**Table of mean nearest-neighbour distance, density and formation energy for crystals of three elements**

The following values of mean nearest-neighbour distance, density and formation energy for 8 crystals of three elements are calculated, not measured. The calculations used PET-OMAD-S as implemented in UPET. The mean atomic mass column is derived from the formula, not from the calculations.

| crystal | structure | mean nearest-neighbour distance (Å) | mean atomic mass (u) | density (g/cm³) | formation energy (eV/atom) |
|---|---|---|---|---|---|
| ZrTa4C5 | Immm | 2.2222 | 88 | 12.9 | -0.767 |
| Zn3Pt3Sn2 | Pmm2 | 2.6501 | 127 | 12.7 | -0.294 |
| InPd2As | Pmn2_1 | 2.5866 | 101 | 9.6 | -0.463 |
| Li2SnPb | P4/mmm | 2.9921 | 85 | 6.8 | -0.322 |
| Ga2PdSi2 | P-3m1 | 2.4781 | 60 | 5.8 | -0.009 |
| Cu2SnS3 | Cc | 2.2941 | 57 | 4.8 | -0.369 |
| SiGeSn2 | P2/c | 2.5587 | 85 | 5.1 | 0.156 |
| MgZn3Se4 | Cm | 2.4539 | 67 | 4.8 | -0.796 |

There is a broad tendency for the mean atomic mass and the density to rise together, with some exceptions. Compare Zn3Pt3Sn2 and ZrTa4C5: the mean atomic mass is higher for Zn3Pt3Sn2 (127 u as opposed to 88 u), yet the density of Zn3Pt3Sn2 is lower, at 12.7 g/cm³ against 12.9 g/cm³. Density is the mean atomic mass divided by the volume per atom. With the mass in u and the volume in Å³, multiplying by 1.6605 gives the density in g/cm³.